## Minimum direct gaps of crystals that contain phosphorus, calculated values

The following table gives minimum direct gaps for 11 crystals that contain phosphorus. The values were obtained from PBEsol calculations performed with CP2K 2026.2. The geometries were not optimised in these runs but taken from relaxations performed with r2SCAN. The values of mean atomic mass derive from the composition, not from the calculations.

| crystal | mean atomic mass (u) | minimum direct gap (eV) |
|---|---|---|
| Al2In3As3P2 (R3m) | 69 | 0.554 |
| AgP2 (P2_1/c) | 57 | 0.583 |
| AlGa2In2P5 (R3m) | 55 | 0.666 |
| CuP2 (P2_1/c) | 42 | 0.794 |
| AlGa2InP4 (R3m) | 51 | 0.817 |
| AlGa2In3P6 (Pm) | 58 | 1.022 |
| Li4PH (I4_1/a) | 10 | 1.652 |
| InPO4 (I4_1/amd) | 35 | 2.967 |
| InPO4 (P3_121) | 35 | 3.127 |
| Na2AsPH8O10 (Pm) | 15 | 4.331 |
| YPO4 (I4_1/amd) | 31 | 5.933 |

As a rule, though not without exception, the crystals with a larger minimum direct gap show a lower mean atomic mass. The tendency does not hold for AlGa2In3P6 compared with AlGa2In2P5. Although the minimum direct gap of AlGa2In3P6 is larger, 1.022 eV as opposed to 0.666 eV, its mean atomic mass of 58 u is higher than the 55 u of AlGa2In2P5.

InPO4 (P3_121) and Li4PH also do not follow the trend. The minimum direct gap is larger for InPO4 (P3_121) (3.127 eV) than for Li4PH (1.652 eV), while the mean atomic mass of InPO4 (P3_121) (35 u) is higher than that of Li4PH (10 u). Of the crystals listed, 4 contain oxygen. Their mean minimum direct gap is 4.090 eV, while that of the others is 0.870 eV.